# Calculated Poisson's ratio, shear modulus, density and transverse speed of sound for crystals of space group P1 that contain phosphorus

The table below lists the Poisson's ratio, shear modulus, density and transverse speed of sound of 13 crystals of space group P1 that contain phosphorus. All values were calculated with PET-OMAD-S in UPET 0.3.1.

| crystal | Poisson's ratio | shear modulus (GPa) | density (g/cm³) | transverse speed of sound (km/s) |
|---|---|---|---|---|
| Al3Ga2InAs3P3 | 0.2804 | 36.20 | 4.043 | 2.99 |
| Al3Ga2InAs4P2 | 0.2783 | 35.43 | 4.233 | 2.89 |
| Ga7Sb3As2P2 | 0.2552 | 35.18 | 5.241 | 2.59 |
| Al5GaIn6As2P10 | 0.2937 | 33.72 | 4.046 | 2.89 |
| AlGaIn4P6 | 0.2947 | 33.12 | 4.353 | 2.76 |
| Al3GaIn8P12 | 0.2964 | 33.03 | 4.225 | 2.80 |
| Ga4In2SbAs3P2 | 0.2772 | 31.73 | 5.198 | 2.47 |
| AlGaIn8As4P6 | 0.2943 | 29.57 | 4.915 | 2.45 |
| GaIn5As2P4 | 0.2946 | 29.56 | 5.012 | 2.43 |
| AlGa10SbP12 | 0.3345 | 27.22 | 4.062 | 2.59 |
| In2CdSnAs3P | 0.2954 | 25.81 | 5.429 | 2.18 |
| Zn4PC4N7 | 0.3683 | 18.99 | 3.245 | 2.42 |
| LiZnPTeSe3 | 0.2959 | 10.77 | 4.325 | 1.58 |

- There is a tendency in the table: where the shear modulus is higher, the transverse speed of sound is usually higher as well. It is a tendency, not a strict law, so some crystals may not follow it.
- One exception is given by Ga7Sb3As2P2 and Al3GaIn8P12, with values of shear modulus of 35.18 GPa and 33.03 GPa and values of transverse speed of sound of 2.59 km/s and 2.80 km/s. Here the crystal with the higher shear modulus, Ga7Sb3As2P2, has the lower transverse speed of sound.
- Let us look at one more case that does not follow the pattern. For AlGaIn8As4P6 the shear modulus is 29.57 GPa and for AlGa10SbP12 it is 27.22 GPa, so AlGaIn8As4P6 has the higher shear modulus. Even so, its transverse speed of sound of 2.45 km/s is lower than the value of 2.59 km/s for AlGa10SbP12.
- The crystal with the highest shear modulus is Al3Ga2InAs3P3 (36.20 GPa), and the one with the lowest shear modulus is LiZnPTeSe3 (10.77 GPa).